### Effective electron mass and band gap of sheets that contain selenium

Values of effective electron mass and band gap are given for 8 sheets that contain selenium. All were obtained from LDA calculations performed with VASP 6.6.1. The structures used here had been relaxed previously with a separate method, PBE+D3(BJ).

```json
[
  {"crystal": "As2Se3", "form": "2 layers", "electron mass (mₑ)": 1.022, "band gap (eV)": 1.00},
  {"crystal": "W3Se2S4", "form": "2 layers", "electron mass (mₑ)": 0.639, "band gap (eV)": 1.19},
  {"crystal": "MoSe2", "form": "5 layers", "electron mass (mₑ)": 0.637, "band gap (eV)": 0.68},
  {"crystal": "ZrSnSe3S", "form": "2 layers", "electron mass (mₑ)": 0.588, "band gap (eV)": 0.52},
  {"crystal": "InSe", "form": "single layer", "electron mass (mₑ)": 0.169, "band gap (eV)": 1.53},
  {"crystal": "GaSe", "form": "single layer", "electron mass (mₑ)": 0.146, "band gap (eV)": 1.87},
  {"crystal": "InBiSe3", "form": "single layer", "electron mass (mₑ)": 0.135, "band gap (eV)": 1.01},
  {"crystal": "GaTlTeSe", "form": "2 layers", "electron mass (mₑ)": 0.103, "band gap (eV)": 0.58}
]
```

The effective electron mass is largest for As2Se3, at 1.022 mₑ, and smallest for GaTlTeSe, at 0.103 mₑ. The values show no systematic dependence of the effective electron mass on the band gap.